Each of the 8 films with (0001) faces in the table was calculated with revPBE using GPAW 26.7.0, and the columns give their density of states near the Fermi level and work function. The crystal structures used here had been relaxed beforehand with PBE.

| crystal | crystal structure | film | DOS within 0.2 eV of the Fermi level (states/eV per atom) | work function (eV) |
|---|---|---|---|---|
| Ti2O3(0001) | R-3c | 9.3 Å | 1.1 | 2.941 |
| In(0001) | P6_3/mmc | 19.4 Å | 0.5 | 3.697 |
| GaBP2(0001) | – | 13 Å, B at the surface | 0.4 | 3.827 |
| Al3Cu2(0001) | P-3m1 | 20.2 Å | 0.3 | 4.260 |
| GaAlP2(0001) | – | 13 Å, Al at the surface | 0.6 | 4.284 |
| GaInP2(0001) | – | 13 Å, In at the surface | 0.6 | 4.676 |
| Co5Pd2(0001) | – | 14 Å, Pd at the surface | 1.0 | 4.795 |
| Co(0001) | – | 14 Å, Co at the surface | 0.9 | 4.814 |

The work function ranges from 2.941 eV for Ti2O3(0001) to 4.814 eV for Co(0001). Between the work function and the density of states near the Fermi level there is no clear relation in this table.